Crystals that contain silicon, mean nearest-neighbour distance and density from calculation

For 12 crystals that contain silicon, mean nearest-neighbour distance and density were computed at the r2SCAN level using the unnamed plane-wave code and are summarized in the table. Mean atomic mass is determined by the formula and was not computed.

```
crystal,structure,mean atomic mass (u),mean nearest-neighbour distance (Å),density (g/cm³)
PtSiGe,P4/mmm,98.60,2.52,9.594
Ni3PdSi3Ge,Pm,54.92,2.32,7.017
Si5GeN8,R-3m,23.22,1.81,4.525
Ti2WSi2,P4/mbm,67.15,2.47,7.604
CoNi3Si8,I4/mmm,38.31,2.31,4.986
Si4Ge3SnC2,Cm,47.30,2.08,4.482
MnFe2Si,Heusler,48.68,2.40,7.576
SiO2,P6_322,20.03,1.61,2.120
WSi3C4,P3m1,39.52,1.90,5.978
PdPtSiGe,Pmn2_1,100.55,2.45,10.683
Nb2SiO,Imm2,57.47,2.35,6.891
TaWSi2,P-6m2,105.24,2.55,11.354
```

The data show a general trend of mean nearest-neighbour distance rising with density. For Ni3PdSi3Ge and Nb2SiO the trend does not hold: Ni3PdSi3Ge has the higher density (7.017 g/cm³, 6.891 g/cm³ for Nb2SiO), and its mean nearest-neighbour distance of 2.32 Å is smaller than the 2.35 Å of Nb2SiO. The mean nearest-neighbour distance of TaWSi2, 2.55 Å, is the maximum of the set. The minimum, 1.61 Å, belongs to SiO2.

Calculations of this type do not determine synthesisability. Several of the crystals considered may exist only on paper.